## Calculated values of elastic constant C13, mean nearest-neighbour distance and Fermi velocity for crystals that contain nickel

Calculations with PBE in CP2K 2026.2 yield the elastic constant C13, mean nearest-neighbour distance and Fermi velocity for 7 crystals that contain nickel. These values make up the table. The mean atomic mass is not a result of the calculations. It follows directly from the formula.

```
crystal,mean atomic mass (u),C13 (GPa),mean nearest-neighbour distance (Å),mean Fermi velocity (×10⁵ m/s)
AlNiCu (I4mm),50,132,2.48,6.30
Al2NiRh (P4/mmm),54,146,2.54,4.55
Al2NiRu (P4/mmm),53,113,2.56,5.22
TiNiSi2 (P4/mmm),41,106,2.60,4.20
NiPtRu2 (P4mm),114,190,2.63,3.66
NiW (P4/mmm),121,201,2.66,4.09
Hf2NiRu (Heusler),129,147,2.79,3.90
```

Crystals with a higher mean atomic mass tend to have a higher elastic constant C13 as well. One exception is Al2NiRu. Its mean atomic mass of 53 u exceeds the 50 u of AlNiCu, but its elastic constant C13 (113 GPa) is lower than that of AlNiCu (132 GPa). Of the crystals in the table, 3 contain aluminium. Their elastic constant C13 averages 130 GPa, against 161 GPa for the others.